# A table of work function and density of states near the Fermi level for films with (100) faces

The table below lists the work function and density of states near the Fermi level of 17 films with (100) faces, all calculated with r2SCAN in GPAW 26.7.0. All crystal structures come from an earlier relaxation with PBE.

```
crystal,crystal structure,film,work function (eV),DOS within 0.2 eV of the Fermi level (states/eV per atom)
PtGe2(100),–,"12 Å, Ge at the surface",4.862,0.5
LaPd2As2(100),I4/mmm,4.3 Å,4.639,0.5
Ti2AuPt(100),–,"9 Å, Au at the surface",4.604,1.1
NiIrGe2(100),Pmn2_1,5.4 Å,4.747,0.5
NbAl2Ni(100),I-4m2,5.7 Å,4.269,0.7
BaNiS2(100),P4/nmm,6.6 Å,3.952,0.7
GeAs(100),I4mm,5.6 Å,4.974,0.5
WP2(100),C2/m,14.9 Å,4.722,0.4
HfPtGe2(100),Pmn2_1,7.7 Å,4.439,0.6
TiPt(100),–,"9 Å, Pt at the surface",4.376,1.1
Al3Ag(100),–,"10 Å, Al at the surface",4.073,0.3
Pt2W5Si5Ge3(100),–,"8 Å, Pt at the surface",4.836,0.7
IrSi(100),Pnma,5.6 Å,5.232,0.8
CoSbS(100),Pmn2_1,9.1 Å,4.901,0.5
Cu2Sb(100),–,"8 Å, Cu at the surface",4.749,0.4
PdPtSiGe(100),Pmn2_1,7.2 Å,4.747,0.4
W2Mo3(100),C2/m,6.5 Å,4.134,1.0
```

The largest work function we found belongs to IrSi(100), at 5.232 eV. The smallest belongs to BaNiS2(100), at 3.952 eV. Comparing the work function with the density of states near the Fermi level does not show a clear pattern for these crystals. The work function is almost the same for LaPd2As2(100) (4.639 eV) and Ti2AuPt(100) (4.604 eV), while the density of states near the Fermi level differs clearly: 0.5 states/eV per atom against 1.1 states/eV per atom.